# Band gaps of crystals of space group R-3m that contain sulfur

The table below gives band gaps for 7 crystals of space group R-3m that contain sulfur, calculated with PW91 using VASP 6.6.1. The structures used here are not relaxed with the same method. They were relaxed earlier with PBEsol. No calculation went into the mean atomic mass. It is derived from the formula of each crystal.

\begin{tabular}{lrr}
\hline
crystal & mean atomic mass (u) & band gap (eV) \\
\hline
Pb8Te4Se3S & 152.3 & 0.41 \\
GaAuS2 & 82.7 & 0.65 \\
Pb2TeS & 143.5 & 0.47 \\
MnAuS2 & 79.0 & 0.00 \\
CrAuS2 & 78.3 & 0.46 \\
NiAuS2 & 79.9 & 0.00 \\
Sn2TeS & 99.3 & 0.00 \\
\hline
\end{tabular}

Knowing the band gap of a crystal in this table tells you little about its mean atomic mass.